We report calculated effective electron mass, density, elastic constant C13 and elastic constant C12 for 14 crystals of space group P3m1. Calculations used PBE in GPAW 26.7.0.

\begin{tabular}{lrrrr}
\hline
crystal & electron mass (mₑ) & density (g/cm³) & C13 (GPa) & C12 (GPa) \\
\hline
Zn3CdTe4 & 0.1 & 5.502 & 23.4 & 29.66 \\
BeCd2Te2Se & 0.1 & 5.391 & 28.6 & 28.65 \\
GaAlAs2 & 0.1 & 4.304 & 28.9 & 42.69 \\
Si3Ge & 0.3 & 3.065 & 29.3 & 44.66 \\
AlIn2AsP2 & 0.1 & 4.299 & 32.5 & 39.15 \\
Zn2SeS & 0.1 & 4.607 & 35.2 & 46.43 \\
MgHgS2 & 0.1 & 4.797 & 36.6 & 44.71 \\
CdZnS2 & 0.1 & 4.377 & 39.5 & 45.19 \\
Zn3CdS4 & 0.2 & 4.215 & 39.6 & 47.92 \\
YAlO3 & 0.4 & 4.310 & 40.7 & 99.82 \\
ZnSiN2 & 0.2 & 4.675 & 79.0 & 114.52 \\
Mg2ZnCdO4 & 0.2 & 4.523 & 80.2 & 83.07 \\
ScAlGaN3 & 0.5 & 5.116 & 89.9 & 125.00 \\
ScGaInN3 & 0.2 & 6.590 & 91.8 & 123.01 \\
\hline
\end{tabular}

The elastic constant C13 of ScGaInN3, 91.8 GPa, is the maximum of the set. The minimum, 23.4 GPa, belongs to Zn3CdTe4. Crystals with a higher elastic constant C13 tend to have a higher elastic constant C12. Compared with Zn3CdTe4, BeCd2Te2Se has a higher elastic constant C13 (28.6 GPa against 23.4 GPa), while its elastic constant C12 is lower (28.65 GPa against 29.66 GPa). Averaged over the 3 crystals that contain nitrogen, the elastic constant C13 is 86.9 GPa. The other crystals average 37.7 GPa.

These calculations do not establish whether all of these crystals can be synthesised. Some are known only as computed structures.